This table covers 9 films that contain aluminium. It gives their work function, surface energy and density of states near the Fermi level, calculated with r2SCAN. The program was GPAW.

```
crystal         crystal structure    film  work function (eV)  surface energy (J/m²)  DOS within 0.2 eV of the Fermi level (states/eV per atom)
AlCu3(100)                   Pmmn   8.3 Å                4.88                  1.475                                                       0.35
AlNiCu(110)                  I4mm   6.2 Å                4.84                  1.585                                                       0.41
TiAlNi2(110)              Heusler   6.2 Å                4.25                  1.943                                                       0.54
TiAl(100)                  P4/nmm   5.6 Å                3.58                  1.619                                                       0.71
AlPt(110)               CsCl type  10.8 Å                4.85                  1.065                                                       0.34
NbAl3(100)                 I4/mmm   7.6 Å                4.36                  2.188                                                       0.55
TiNbAl6(010)                 C2/m   9.5 Å                4.40                  2.066                                                       0.54
Al2Au(111)           antifluorite  10.4 Å                4.21                  1.224                                                       0.48
TiTaAl3Co(010)               Amm2   7.3 Å                4.22                  2.153                                                       0.57
```

- The density of states near the Fermi level and the work function tend to move in opposite directions. A higher density of states near the Fermi level usually comes with a smaller work function.
- An exception: NbAl3(100) has a higher density of states near the Fermi level than Al2Au(111) (0.55 states/eV per atom against 0.48 states/eV per atom). Its work function is larger all the same (4.36 eV against 4.21 eV).
- For the 4 crystals that contain titanium, the density of states near the Fermi level averages 0.59 states/eV per atom. The remaining crystals average 0.43 states/eV per atom.
- The density of states near the Fermi level ranges from 0.34 states/eV per atom for AlPt(110) to 0.71 states/eV per atom for TiAl(100).